## A table of change in volume per atom, gap between filled and empty levels, substitution energy and distance to the site's neighbours for tin-doped crystals

The change in volume per atom, gap between filled and empty levels, substitution energy and distance to the site's neighbours of 11 tin-doped crystals fill the table below. None of these numbers is measured. VASP computes them all with rev-vdW-DF2.

```
crystal      crystal structure                      defect  change in volume (%)  gap between filled and empty levels (eV)  substitution energy (eV)  mean distance to neighbours (Å)
PbO                     P4/nmm  Sn-doped, cell of 32 atoms                 -0.84                                     1.168                    -0.495                            2.216
GeSb2Te2Se2                R3m  Sn-doped, cell of 28 atoms                 -0.51                                     0.000                    -0.464                            3.030
MnPS3                     C2/m  Sn-doped, cell of 30 atoms                  4.31                                     0.746                     0.783                            2.849
CrInCl2O2                 Pmm2  Sn-doped, cell of 24 atoms                  5.24                                     0.248                     0.996                            2.335
WMoTe2SeS                   Cm  Sn-doped, cell of 24 atoms                  2.31                                     0.144                     3.486                            2.818
BN                       P-6m2  Sn-doped, cell of 36 atoms                 18.11                                     0.313                     6.766                            2.018
ScAlSe3                   P3m1  Sn-doped, cell of 35 atoms                  2.06                                     0.021                     2.000                            2.731
GeBi2Te4                  R-3m  Sn-doped, cell of 28 atoms                 -1.23                                     0.000                     0.078                            3.149
InSiTe3                  P-31m  Sn-doped, cell of 30 atoms                 -0.21                                     0.000                     0.266                            3.088
GeSb4Te7                 P-3m1  Sn-doped, cell of 36 atoms                 -0.45                                     0.000                    -0.251                            3.140
Cr2SiGeTe6                  R3  Sn-doped, cell of 30 atoms                  2.73                                     0.000                     0.085                            3.039
```

Among the crystals, 6 contain tellurium. Their mean gap between filled and empty levels is 0.024 eV, against 0.499 eV for all the others. Crystals with a larger gap between filled and empty levels mostly have a smaller distance to the site's neighbours. Compare Sn-doped MnPS3 with Sn-doped CrInCl2O2. The gap between filled and empty levels is larger for Sn-doped MnPS3, 0.746 eV against 0.248 eV, and still the distance to the site's neighbours of Sn-doped MnPS3 is larger: 2.849 Å against 2.335 Å.

The defects carry no charge. Their energies treat atoms as exchanged with the pure elements.